## Results: formation energy and lattice parameter a of crystals of space group P3m1 that contain antimony

The values of formation energy and lattice parameter a shown here for 9 crystals of space group P3m1 that contain antimony come from optB88-vdW calculations carried out in VASP 6.6.1.

```
crystal      formation energy (eV/atom)  a (Å)
NbSbCl                          -0.5997  3.214
Al3Ga3SbP5                      -0.4545  3.959
GeBi3SbS7                       -0.4652  4.001
Al3Ga3SbAs5                     -0.3695  4.100
GeBi3SbSe7                      -0.3559  4.145
Ga2InSbAs2                      -0.2090  4.277
Al2InSb2As                      -0.2323  4.373
GeBi3SbTe7                      -0.1961  4.399
AuPd2SnSb                       -0.2708  4.529
```

AuPd2SnSb has the largest lattice parameter a in the table, at 4.529 Å, while NbSbCl has the smallest lattice parameter a, at 3.214 Å. On the whole, crystals with a larger lattice parameter a also have a higher formation energy, though the trend is not strict. Comparing AuPd2SnSb and Ga2InSbAs2 shows an exception. The lattice parameter a is larger for AuPd2SnSb (4.529 Å) than for Ga2InSbAs2 (4.277 Å). The formation energy, however, is lower for AuPd2SnSb (-0.2708 eV/atom) than for Ga2InSbAs2 (-0.2090 eV/atom). In GeBi3SbS7 4.001 Å, GeBi3SbSe7 4.145 Å, GeBi3SbTe7 4.399 Å, where only one element moves down its group of the periodic table, the lattice parameter a goes up each time.

Bear in mind that such calculations cannot tell us whether each of these crystals can be made, and some exist only on paper.